Data set: volume per atom, band gap and density of crystals that contain arsenic

We calculate the volume per atom, band gap and density of 8 crystals that contain arsenic with PBE, running VASP 6.6.1, and collect the results in this table. The mean atomic mass does not come from the calculations. It follows directly from the formula.

| crystal | volume per atom (Å³) | band gap (eV) | mean atomic mass (u) | density (g/cm³) |
|---|---|---|---|---|
| In5AsP3N (Cm) | 24.6 | 0.000 | 75.6 | 5.11 |
| Ni2SbAs (P-6m2) | 16.1 | 0.000 | 78.5 | 8.09 |
| NiAs (Cmc2_1) | 14.5 | 0.000 | 66.8 | 7.64 |
| Al5GaInAs7 (Cm) | 24.3 | 1.048 | 60.3 | 4.11 |
| Al6As5P (Cm) | 23.1 | 1.485 | 47.3 | 3.40 |
| Al3Ga2As2P3 (Imm2) | 21.9 | 1.514 | 46.3 | 3.51 |
| Al2BiAsO6 (Pm) | 11.7 | 2.986 | 43.4 | 6.17 |
| SrAs2O6 (P-31m) | 13.0 | 3.242 | 37.1 | 4.73 |

In most cases, a crystal whose mean atomic mass is higher has a smaller band gap.